The table below gives the minimum direct gaps of 15 crystals that contain cadmium, calculated with HSE06@PBE in GPAW 26.7.0. Prior to these calculations, all structures had been relaxed using r2SCAN. Mean atomic masses are included for reference. They are fixed by the composition and do not come from the calculations.

| crystal | structure | minimum direct gap (eV) | mean atomic mass (u) |
|---|---|---|---|
| ZnCd6Te6Se | Cm | 1.331 | 113 |
| Cd7HgSe8 | P3m1 | 0.977 | 101 |
| Cd6Se5S | Cm | 1.376 | 92 |
| CdCl2 | Pnnm | 4.047 | 61 |
| In2CdSe4 | I-4 | 1.725 | 94 |
| MgCdS2 | P3m1 | 2.920 | 50 |
| Sr2CdWO6 | Imm2 | 4.920 | 57 |
| ZnAl4CdSe8 | C2 | 3.050 | 66 |
| Cd3Se2S | Imm2 | 1.488 | 88 |
| Cd5PbSe3S3 | P3m1 | 1.698 | 92 |
| ZnCdHgTe3 | P3m1 | 0.850 | 127 |
| Mg2Cd4Se3S3 | P3m1 | 1.858 | 69 |
| CdAgHCO3 | P-6m2 | 3.893 | 40 |
| Cd2HgSeS2 | Cm | 1.148 | 95 |
| Cd2SeS | I2_12_12_1 | 1.577 | 84 |

Of the crystals listed, Sr2CdWO6 has the largest minimum direct gap, at 4.920 eV, and ZnCdHgTe3 the smallest minimum direct gap, at 0.850 eV. Taken as a whole, the table suggests that a lower mean atomic mass usually accompanies a larger minimum direct gap.

An exception is In2CdSe4 compared with Cd3Se2S: although the minimum direct gap of In2CdSe4 is larger (1.725 eV against 1.488 eV), its mean atomic mass is higher (94 u against 88 u). Averaged over the 10 crystals that contain selenium, the minimum direct gap is 1.623 eV. For the remaining crystals the average is 3.326 eV.